Volume per atom, Poisson's ratio and shear modulus for a set of crystals with the cubic perovskite structure that contain fluorine

In SevenNet, we ran SevenNet-0 calculations on 11 crystals with the cubic perovskite structure that contain fluorine. The table holds the resulting volume per atom, Poisson's ratio and shear modulus.

| crystal | volume per atom (Å³) | Poisson's ratio | shear modulus (GPa) |
|---|---|---|---|
| KMgF3 | 13.33 | 0.24 | 43.2 |
| RbMgF3 | 14.09 | 0.25 | 37.9 |
| KMnF3 | 15.50 | 0.29 | 26.6 |
| KNiF3 | 13.51 | 0.29 | 33.2 |
| RbNiF3 | 14.17 | 0.30 | 32.4 |
| CsCdF3 | 19.06 | 0.31 | 23.3 |
| CsNiF3 | 15.27 | 0.31 | 32.5 |
| RbCdF3 | 18.32 | 0.32 | 22.1 |
| NaNiF3 | 12.77 | 0.32 | 31.4 |
| KFeF3 | 14.56 | 0.36 | 16.8 |
| KPdF3 | 16.04 | 0.38 | 17.2 |

Of all crystals in the table, CsCdF3 has the largest volume per atom (19.06 Å³), and NaNiF3 has the smallest volume per atom (12.77 Å³). The volume per atom and the shear modulus tend to move in opposite directions in this table, although not every pair of crystals follows the pattern. Not every pair fits. Take RbMgF3 (volume per atom 14.09 Å³, shear modulus 37.9 GPa) and NaNiF3 (volume per atom 12.77 Å³, shear modulus 31.4 GPa): RbMgF3 has the larger volume per atom, yet its shear modulus is higher. If you split the table into the 4 crystals that contain nickel and the rest, the mean volume per atom is 13.93 Å³ for the first group and 15.84 Å³ for the second. Look at the series NaNiF3 12.77 Å³, KNiF3 13.51 Å³, RbNiF3 14.17 Å³, CsNiF3 15.27 Å³. One element goes down its group from left to right, and the volume per atom increases every time.